This page collects elastic constant C13, Young's modulus and Debye temperature for 8 crystals of space group R-3m that contain nitrogen. All values come from PET-MAD-S 1.6 calculations in UPET.

```
crystal	C13 (GPa)	Young's modulus (GPa)	elastic Debye temperature (K)
Pb2IN	35.09	52.13	167.60
YIn4N5	92.83	251.55	499.23
YGa4N5	100.76	283.48	602.96
Zr2HfV2N5	172.47	347.53	611.84
Hf3Ti4N7	174.20	362.55	594.35
YAl4N5	67.71	374.59	892.22
Ge5SnN8	83.73	375.12	721.05
TiSiN2	69.16	502.92	1044.16
```

Across the table, elastic constant C13 and Debye temperature vary without a clear pattern between them. At the top of the range for elastic constant C13 stands Hf3Ti4N7 with 174.20 GPa. At the bottom stands Pb2IN with 35.09 GPa.